Table of density and shear modulus for crystals that contain antimony

The data set covers 12 crystals that contain antimony. For each of them the table gives the density and shear modulus, calculated with PET-OMat-S in UPET.

```
crystal	density (g/cm³)	shear modulus (GPa)
NaMgSb (P4/nmm)	3.35	14.2
AlIn2Sb3 (Imm2)	5.03	20.2
Al3In5Sb6As2 (Pm)	4.95	22.8
AlGa2InSb4 (Pc)	5.03	23.8
Si3Sb4 (P-43m)	4.73	23.8
AlGa6InSb8 (F-43m)	5.16	26.4
AlGa2Sb3 (I-4m2)	4.89	29.8
AlGa4SbAs4 (Imm2)	4.84	36.0
MnCrAlSb (P2_1)	6.76	48.5
TaNbSb2 (Imm2)	9.97	60.5
FeRuSb4 (P2_12_12)	8.49	68.3
TiMn2Co4Sb (P4/nmm)	8.22	81.0
```

In this table TaNbSb2 reaches the highest density, 9.97 g/cm³, while NaMgSb has the lowest density, 3.35 g/cm³. Most crystals with a higher shear modulus also come out with a higher density. AlGa4SbAs4 has a higher shear modulus than AlIn2Sb3 (36.0 GPa against 20.2 GPa), yet its density is lower (4.84 g/cm³ against 5.03 g/cm³). For the 7 crystals that contain aluminium, the density averages 5.24 g/cm³, against 6.95 g/cm³ for the remaining ones.